# Crystals that contain iron: degree of spin polarisation near the Fermi level, Fermi velocity and maximum atomic spin moment

The table below lists the degree of spin polarisation near the Fermi level, Fermi velocity and maximum atomic spin moment of 6 crystals that contain iron, all calculated with rSCAN in Quantum ESPRESSO. These runs used structures relaxed previously with PBEsol.

| crystal | degree of spin polarisation (%) | mean Fermi velocity (×10⁵ m/s) | max. spin moment of an atom (μB) |
|---|---|---|---|
| Fe2PdPt (Pmmm) | 59.7 | 5.0 | 3.334 |
| FePt (CsCl type) | 73.1 | 3.8 | 3.376 |
| Mn2FeNi (P4/mmm) | 62.7 | 3.8 | 3.429 |
| FePd (CsCl type) | 72.7 | 3.7 | 3.428 |
| FeO (rock salt) | 99.4 | 3.6 | 3.542 |
| MnFe3 (P4/mmm) | 0.4 | 2.9 | 2.793 |

Degree of spin polarisation near the Fermi level and maximum atomic spin moment broadly go together here: a higher degree of spin polarisation near the Fermi level usually comes with a larger maximum atomic spin moment. FePt goes against this: its degree of spin polarisation near the Fermi level is higher than that of Mn2FeNi (73.1 % against 62.7 %), yet its maximum atomic spin moment is smaller (3.376 μB against 3.429 μB). For maximum atomic spin moment, the extremes are FeO at 3.542 μB and MnFe3 at 2.793 μB, the former being the largest and the latter the smallest in the set.